## Calculated density of states near the Fermi level and maximum shift of a host atom of point defects in crystals that contain molybdenum

Listed below are 7 point defects in crystals that contain molybdenum with their density of states near the Fermi level and maximum shift of a host atom, as obtained from GFN1-xTB calculations in tblite.

| crystal | crystal structure | defect | DOS within 0.4 eV of the Fermi level (states/eV per atom) | max. shift of a host atom (Å) |
|---|---|---|---|---|
| TaWMo2S8 | P-6m2 | S vacancy (site 4 of 4), cell of 35 atoms | 0.226 | 0.106 |
| NbW2MoS8 | P-6m2 | S vacancy (site 2 of 4), cell of 35 atoms | 0.278 | 0.158 |
| TaWMo2Se8 | Pmm2 | W-on-Mo antisite (site 2 of 2), cell of 24 atoms | 0.302 | 0.041 |
| NbMoS4 | P-6m2 | H interstitial, cell of 25 atoms | 0.343 | 0.060 |
| NbWMo2S8 | Cm | S vacancy (site 3 of 8), cell of 23 atoms | 0.368 | 0.119 |
| TaMo3Se2S6 | Pm | S vacancy (site 5 of 6), cell of 23 atoms | 0.372 | 0.184 |
| NbMo3S8 | Pmm2 | Nb-on-Mo antisite (site 3 of 3), cell of 24 atoms | 0.514 | 0.020 |

When the crystals are ordered by density of states near the Fermi level, the values of the maximum shift of a host atom show no clear trend. At the upper end of the range of maximum shift of a host atom lies the S vacancy in TaMo3Se2S6 with 0.184 Å. At the lower end lies the Nb-on-Mo antisite in NbMo3S8 with 0.020 Å.